For this report, 9 films that contain zinc were studied. Their surface energy and mean nearest-neighbour distance, as calculated with MACE-MPA-0 in MACE 0.3.16, are shown in the table.

| crystal | crystal structure | film | surface energy (J/m²) | mean nearest-neighbour distance (Å) |
|---|---|---|---|---|
| Mg3ZnO4(100) | I4/mmm | 8.5 Å | 0.7 | 2.1165 |
| MgZn2CdO4(010) | Cm | 6.8 Å | 0.9 | 1.9682 |
| MgZnO2(010) | Pmmn | 8.5 Å | 0.7 | 2.1267 |
| Ti2Zn(110) | I4/mmm | 10.6 Å | 1.6 | 2.7561 |
| ZnFeNiSn(110) | P4mm | 6.4 Å | 0.7 | 2.5581 |
| ZnPt3(111) | Cu3Au type | 11.2 Å | 1.5 | 2.7451 |
| MgZnCd2S4(11-20) | P3m1 | 4.0 Å | 0.3 | 2.3855 |
| SrZn2Si2(010) | Imm2 | 4.4 Å | 0.6 | 2.6478 |
| ZnAu(110) | CsCl type | 13.5 Å | 0.6 | 2.7505 |

The mean nearest-neighbour distance ranges from 1.9682 Å for MgZn2CdO4(010) up to 2.7561 Å for Ti2Zn(110). For this set of crystals, the mean nearest-neighbour distance does not follow the surface energy in any obvious way.